# Fermi velocities of crystals that contain molybdenum

The Fermi velocities listed here for 9 crystals that contain molybdenum are calculated values (AM05, SIESTA 5.4.2). Geometries come from an earlier relaxation with PBE. The mean atomic mass is not a calculated result but follows from the formula.

```
crystal,structure,mean Fermi velocity (×10⁵ m/s),mean atomic mass (u)
TiMo2,I4/mmm,4.69,79.92
NbMo2,I4/mmm,7.66,94.94
WMo,P2_1/m,7.21,139.90
W3Mo,P2/m,7.26,161.87
NbMo,Cmmm,7.42,94.43
CoNiCuMo,I-4m2,2.75,69.28
NiMoSi,half-Heusler,1.96,60.91
MoN,WC type,6.36,54.98
NbMoN2,P-6m2,3.85,54.22
```

- A higher mean atomic mass generally goes with a higher Fermi velocity here, though not in every case.
- Not every pair fits. Although the mean atomic mass of WMo is higher than that of NbMo (139.90 u, 94.43 u), its Fermi velocity, 7.21 ×10⁵ m/s, is lower than the 7.42 ×10⁵ m/s of NbMo.
- MoN and NbMoN2 have nearly the same mean atomic mass (54.98 u and 54.22 u) but clearly different Fermi velocities (6.36 ×10⁵ m/s and 3.85 ×10⁵ m/s).
- The Fermi velocity ranges from 1.96 ×10⁵ m/s for NiMoSi to 7.66 ×10⁵ m/s for NbMo2.